For 7 crystals of three elements, the volume per atom, density and formation energy were calculated with PBE, using GPAW. The results are given in the table below. PBE usually gives volumes slightly larger than measured, and so densities slightly too low.

\begin{tabular}{lrrrr}
\hline
crystal & structure & volume per atom (Å³) & density (g/cm³) & formation energy (eV/atom) \\
\hline
ScNbB4 & Pmmm & 9.46 & 5.30 & -0.911 \\
AuB3P3 & Pm & 16.73 & 4.57 & 0.156 \\
Li2CuS2 & I-4 & 17.04 & 2.76 & -0.775 \\
La2CuSi & P4/mmm & 25.02 & 6.13 & -0.335 \\
HgPtPb4 & I422 & 27.05 & 12.53 & -0.042 \\
In4As3P & Cm & 28.59 & 5.19 & -0.241 \\
SrGeSn & P-6m2 & 30.34 & 5.09 & -0.408 \\
\hline
\end{tabular}

The volume per atom ranges from 9.46 Å³ for ScNbB4 to 30.34 Å³ for SrGeSn. No consistent pattern links the formation energy to the volume per atom here.